Computed density, density of states near the Fermi level, mean nearest-neighbour distance and formation energy of selected crystals that contain nitrogen

This table covers 18 crystals that contain nitrogen. For each of them it gives the density, density of states near the Fermi level, mean nearest-neighbour distance and formation energy. The values come from LDA calculations run in SIESTA. With LDA, volumes are usually slightly underestimated. This makes densities slightly too high.

| crystal | density (g/cm³) | DOS within 0.2 eV of the Fermi level (states/eV per atom) | mean nearest-neighbour distance (Å) | formation energy (eV/atom) |
|---|---|---|---|---|
| InSn2N (P6_3/mmc) | 7.61 | 0.35 | 2.6213 | 0.0713 |
| In2PN (P3m1) | 5.72 | 0.12 | 2.2605 | -0.1021 |
| WN (zinc blende) | 13.46 | 0.88 | 1.9939 | -0.3464 |
| Ti2Ru2CN (I-4m2) | 7.99 | 0.68 | 2.0232 | -0.6132 |
| YSc3N (Pm-3m) | 4.25 | 1.47 | 2.4523 | -0.8339 |
| TaMo3N4 (R-3m) | 10.94 | 0.61 | 2.1430 | -0.9080 |
| Nb4SiCN2 (C2/m) | 7.03 | 0.37 | 2.1825 | -0.9737 |
| TaW2CN2 (Cm) | 16.07 | 0.29 | 2.1663 | -1.0023 |
| TiMo3CN3 (P3m1) | 8.33 | 0.30 | 2.1373 | -1.1702 |
| Sc3AgN (Pm-3m) | 5.22 | 1.41 | 2.3483 | -1.2053 |
| Nb2VCN2 (P-6m2) | 7.65 | 0.41 | 2.1421 | -1.2368 |
| Al4AsN3 (P3m1) | 3.62 | 0.16 | 1.9468 | -1.3024 |
| TaNb2CN2 (P-6m2) | 10.53 | 0.39 | 2.2001 | -1.3215 |
| Ti4C3N (Pm-3m) | 5.24 | 0.22 | 2.1233 | -1.3882 |
| ZrNb2CN2 (P3m1) | 7.94 | 0.40 | 2.2088 | -1.5053 |
| Ta2NbN3 (P-6m2) | 13.13 | 0.08 | 2.1993 | -1.8027 |
| Hf2Ti2MoN5 (R3m) | 10.19 | 0.40 | 2.1501 | -2.0620 |
| ScHfN2 (R-3m) | 9.50 | 0.22 | 2.2175 | -2.6151 |

Sorted by density, the table starts with Al4AsN3 at 3.62 g/cm³. It ends with TaW2CN2 at 16.07 g/cm³. Sorting the crystals by density does not put them in any clear order of mean nearest-neighbour distance. Taken together, the 4 crystals that contain tantalum average 12.67 g/cm³ in density. The remaining crystals average 7.41 g/cm³.